Crystals of four elements: mean nearest-neighbour distances

Here are calculated values for 16 crystals of four elements, covering mean nearest-neighbour distances, obtained with LDA using SIESTA 5.4.2. The mean atomic mass is included for reference and follows from the formula, not from any calculation.

| crystal | structure | mean atomic mass (u) | mean nearest-neighbour distance (Å) |
|---|---|---|---|
| Si2Sn2SO7 | Cm | 36 | 1.7391 |
| SiGeSn2O8 | I-4 | 39 | 1.7885 |
| NbSb2AsO10 | Amm2 | 41 | 1.8450 |
| Al2GaInN4 | Cm | 37 | 1.9167 |
| Hf2NbWO8 | Pm | 63 | 2.0050 |
| Na3Ga2In3N6 | P-6 | 45 | 2.0199 |
| Y2ScAl5N8 | P1 | 29 | 2.0432 |
| Sr2ZrHfO6 | P4/mmm | 54 | 2.2063 |
| YScInN3 | Imm2 | 48 | 2.2690 |
| TaGeSnC | P3m1 | 96 | 2.2694 |
| Cu2ZnSnS4 | I-4 | 55 | 2.2823 |
| Ni2Pt6Si3Ge | Pm | 120 | 2.3651 |
| Ga8Sb3As3P2 | P3m1 | 76 | 2.4582 |
| ZnInBiTe | R3m | 129 | 2.7282 |
| Li4Ag2BiSb | P4/nmm | 72 | 2.8073 |
| SnPb4Te3S2 | C2/m | 139 | 2.9766 |

SnPb4Te3S2 has the largest mean nearest-neighbour distance in the table at 2.9766 Å, while Si2Sn2SO7 has the smallest at 1.7391 Å. There is a general tendency for the mean nearest-neighbour distance to be larger where the mean atomic mass is higher, with some exceptions. This does not hold for NbSb2AsO10 and Y2ScAl5N8: the mean atomic mass of NbSb2AsO10 is higher (41 u compared with 29 u), but its mean nearest-neighbour distance is smaller, 1.8450 Å against 2.0432 Å. Hf2NbWO8 versus YScInN3 breaks the pattern too. Although Hf2NbWO8 is the one with the higher mean atomic mass (63 u, where YScInN3 has 48 u), its mean nearest-neighbour distance is smaller, with 2.0050 Å for Hf2NbWO8 compared with 2.2690 Å for YScInN3.

These results do not show whether each crystal can be made in practice, and some of them exist only on paper.